### Minimum direct gaps of crystals that contain tantalum

Take 9 crystals that contain tantalum. Their minimum direct gaps were worked out with PW91 in GPAW, and that is what the table shows. The starting point is a set of structures relaxed with PBE, a different method from the one behind these results. Keep in mind that the mean atomic mass is fixed by the formula and isn't calculated.

\begin{tabular}{lrr}
\hline
crystal & minimum direct gap (eV) & mean atomic mass (u) \\
\hline
Cs4TaBiCl12 (R-3m) & 1.2 & 74.83 \\
LiTa2AgO6 (Cmmm) & 1.6 & 57.27 \\
TaPb2BiO6 (I4/m) & 1.9 & 90.03 \\
Li2TaNbO6 (P4/m) & 2.4 & 38.37 \\
Li2TaSbO6 (R-3) & 3.1 & 41.26 \\
Li2TaSbO6 (R3) & 3.4 & 41.26 \\
Li2TaNbO6 (R3) & 3.6 & 38.37 \\
LiTaO3 (R3c) & 3.8 & 47.18 \\
Li2TaPO6 (R3) & 3.9 & 32.18 \\
\hline
\end{tabular}

- Of all the crystals here, the minimum direct gap is largest for Li2TaPO6 (3.9 eV) and smallest for Cs4TaBiCl12 (1.2 eV).
- If you sort by mean atomic mass, the minimum direct gaps tend to drop as you go, so a higher mean atomic mass mostly goes with a smaller minimum direct gap.
- An exception is LiTaO3: its mean atomic mass is higher than that of Li2TaNbO6 (P4/m) (47.18 u against 38.37 u), yet its minimum direct gap is larger (3.8 eV against 2.4 eV).

Some of these crystals exist only on paper, and calculations of this kind don't show whether all of them can be made.